The table lists the effective electron mass, band gap, formation energy and effective hole mass of 14 crystals of four elements, calculated with revPBE+D3(BJ) in CP2K. As is common for revPBE+D3(BJ), the calculated band gaps tend to fall below the measured ones. Whether all of these crystals can be prepared is not shown by such calculations, and several exist only in theory.

| crystal | structure | electron mass (mₑ) | band gap (eV) | formation energy (eV/atom) | hole mass (mₑ) |
|---|---|---|---|---|---|
| Rb2SnPbCl6 | P4/mmm | 0.229 | 1.340 | -1.597 | 0.138 |
| Zn5CdSeS5 | P3m1 | 0.165 | 1.415 | -0.833 | 0.435 |
| Ga4InAs3P2 | R3m | 0.050 | 0.652 | -0.289 | 0.114 |
| RbNaI2O8 | R-3m | 0.654 | 1.802 | -0.365 | 3.183 |
| CdPbTeSe | P3m1 | 0.352 | 0.632 | -0.239 | 0.379 |
| Rb4ZnAsP | R3m | 0.259 | 0.828 | -0.335 | 2.002 |
| Al3Ga2As3P2 | Imm2 | 0.245 | 1.472 | -0.399 | 0.241 |
| Cs4ZnAsP | R3m | 0.287 | 0.918 | -0.321 | 1.285 |
| Rb2SnPbBr6 | P4/mmm | 0.161 | 0.923 | -1.448 | 0.093 |
| Cs2Li2Br3Cl | P4mm | 0.384 | 4.485 | -1.970 | 0.900 |
| Zn2Cd3SeS4 | R3m | 0.128 | 0.718 | -0.720 | 0.393 |
| SnPbAsP | R3m | 0.374 | 0.523 | 0.154 | 0.396 |
| AlIn2AsP2 | Cm | 0.091 | 1.038 | -0.260 | 0.188 |
| AlGa3In2P6 | Cm | 0.146 | 1.382 | -0.343 | 0.232 |

A higher formation energy tends to go with a smaller band gap, although not in every case. RbNaI2O8 has a higher formation energy than Rb2SnPbCl6 (-0.365 eV/atom against -1.597 eV/atom), yet its band gap is larger, at 1.802 eV against 1.340 eV. The band gap is largest for Cs2Li2Br3Cl, with 4.485 eV, and smallest for SnPbAsP, with 0.523 eV.